Crystals that contain tungsten: product of resistivity and mean free path and electron mean free path at 300 K

For 12 crystals that contain tungsten I ran PBEsol calculations in the unnamed plane-wave code. The table shows the resulting product of resistivity and mean free path and electron mean free path at 300 K. The mean atomic mass in the table is taken from the formula and is not a calculation result.

| crystal | structure | mean atomic mass (u) | resistivity × mean free path (×10⁻¹⁶ Ω m²) | electron mean free path at 300 K (nm) |
|---|---|---|---|---|
| TaNbW2 | Cmm2 | 160.38 | 7.46 | 11 |
| W4Mo | R-3m | 166.26 | 7.70 | 16 |
| NbW | Cmmm | 138.37 | 6.71 | 16 |
| VWC | I-4m2 | 82.26 | 11.12 | 3 |
| NbWSi2Ge2 | Cmmm | 79.70 | 17.61 | 13 |
| ZrWC2 | P-6m2 | 74.77 | 24.75 | 13 |
| VWN2 | Imm2 | 65.70 | 8.15 | 7 |
| TiAlWMo | P4mm | 88.66 | 16.90 | 7 |
| VWSi3Ge | P4mm | 65.28 | 20.57 | 12 |
| NbW | P4/mmm | 138.37 | 7.71 | 13 |
| TaNbW2 | F-43m | 160.38 | 6.44 | 12 |
| NbW4 | R-3m | 165.65 | 8.89 | 23 |

I see a tendency for a higher mean atomic mass to come with a smaller product of resistivity and mean free path, with a few entries that don't follow it. One case that doesn't fit is NbW4 compared with NbW (Cmmm). The mean atomic mass of NbW4 is 165.65 u and that of NbW (Cmmm) is 138.37 u, but the product of resistivity and mean free path of NbW4 (8.89 ×10⁻¹⁶ Ω m²) is larger than the 6.71 ×10⁻¹⁶ Ω m² of NbW (Cmmm). Another exception is TiAlWMo: its mean atomic mass is higher than that of VWN2 (88.66 u against 65.70 u), yet its product of resistivity and mean free path is larger (16.90 ×10⁻¹⁶ Ω m² against 8.15 ×10⁻¹⁶ Ω m²). Averaged over the 6 crystals that contain niobium, the product of resistivity and mean free path is 9.14 ×10⁻¹⁶ Ω m². For the rest it is 14.87 ×10⁻¹⁶ Ω m². Of all the entries, ZrWC2 comes out with the largest product of resistivity and mean free path (24.75 ×10⁻¹⁶ Ω m²), while the smallest product of resistivity and mean free path belongs to TaNbW2 (F-43m) (6.44 ×10⁻¹⁶ Ω m²). With a mean atomic mass of 65.70 u for VWN2 and 65.28 u for VWSi3Ge, the two are close, yet the product of resistivity and mean free path comes out at 8.15 ×10⁻¹⁶ Ω m² and 20.57 ×10⁻¹⁶ Ω m².